Using mBEEF in VASP, I worked out the densities of states near the Fermi level for 9 crystals of space group I4/mmm, and these calculated values make up the table below. The geometries come from an earlier relaxation with r2SCAN. Unlike the other columns, the mean atomic mass comes straight from the formula rather than from the calculations.

```
crystal   mean atomic mass (u)  DOS within 0.2 eV of the Fermi level (states/eV per atom)
Ag5Au4                     147                                                      0.264
AgAu3                      175                                                      0.267
Sr2VO4                      41                                                      0.281
ZrNi2Si2                    53                                                      0.535
Ti2Pd                       67                                                      0.590
BaRh2As2                    99                                                      0.590
Nb4Sn3                     104                                                      0.649
BaNi2As2                    81                                                      0.696
Ta8W                       181                                                      1.215
```

In this table there is no clear relationship between the density of states near the Fermi level and the mean atomic mass. The density of states near the Fermi level ranges from 0.264 states/eV per atom for Ag5Au4 up to 1.215 states/eV per atom for Ta8W.